Calculated change in volume per atom and distance to the site's neighbours for sulfur-doped crystals

Calculated with MACE-MPA-0+D3(BJ) in MACE 0.3.16: change in volume per atom and distance to the site's neighbours of 12 sulfur-doped crystals.

```
crystal    crystal structure                     defect  change in volume (%)  mean distance to neighbours (Å)
ZrCl4                   P2/c  S-doped, cell of 30 atoms                -0.178                             2.46
Al2PN                    R3m  S-doped, cell of 28 atoms                 5.038                             2.41
Sc3AlN4               I4/mmm  S-doped, cell of 32 atoms                 3.904                             2.37
GaInTeSe               P-6m2  S-doped, cell of 32 atoms                -1.222                             2.53
Ga2InAsP2              I-4m2  S-doped, cell of 30 atoms                -0.655                             2.47
Rb2MoO4                 C2/m  S-doped, cell of 28 atoms                 3.963                             2.22
SrCl2               fluorite  S-doped, cell of 24 atoms                -0.874                             2.91
MgZn5O6                 P3m1  S-doped, cell of 36 atoms                 2.281                             2.26
As2Se3                  C2/m  S-doped, cell of 30 atoms                -0.512                             2.52
MgSe             zinc blende  S-doped, cell of 54 atoms                -0.489                             2.47
GeO2                I4_1/amd  S-doped, cell of 30 atoms                 4.488                             2.24
TiSi5N8                   Pm  S-doped, cell of 28 atoms                 2.867                             2.17
```

Sorting by change in volume per atom brings out an inverse trend. A larger change in volume per atom generally means a smaller distance to the site's neighbours. Against the trend, S-doped Al2PN has a larger change in volume per atom than S-doped TiSi5N8, 5.038 % against 2.867 %, and a distance to the site's neighbours that is larger, 2.41 Å against 2.17 Å. Mean change in volume per atom: 3.936 % for the 3 crystals that contain nitrogen, 0.756 % for the others. The change in volume per atom ranges from -1.222 % for S-doped GaInTeSe to 5.038 % for S-doped Al2PN.